**Table of formation energy and volume per atom for crystals that contain neodymium**

The table lists formation energy and volume per atom for 10 crystals that contain neodymium, calculated with PBE in VASP. Mean atomic mass comes from the formula, not from the calculations.

```
crystal                mean atomic mass (u)  formation energy (eV/atom)  volume per atom (Å³)
NdCoAs (Pnma)                            93                      -0.769                 18.85
Nd10MgFeSb4 (I422)                      126                      -0.543                 29.89
Nd2Fe3Si2 (P2_1/c)                       73                      -0.339                 18.63
NdMn2Si3 (I4/mmm)                        56                      -0.327                 16.95
Nd4DyNi6Pb11 (Cmmm)                     153                      -0.225                 24.02
NdCo8As2 (C2/m)                          70                      -0.181                 13.45
NdNi3Sn9 (R32)                          107                      -0.135                 23.60
Nd2Ga2Fe15 (R-3m)                        67                      -0.001                 13.80
Nd3Y7Mg3Cr (P6_3/mmc)                    84                       0.048                 30.13
Nd3V4Cd3 (I-4)                           97                       0.293                 23.20
```

Sorting by formation energy gives no recognizable pattern in mean atomic mass. The formation energy ranges from -0.769 eV/atom for NdCoAs to 0.293 eV/atom for Nd3V4Cd3.

As is usual for PBE, the volumes are likely slightly too large and the densities slightly too low.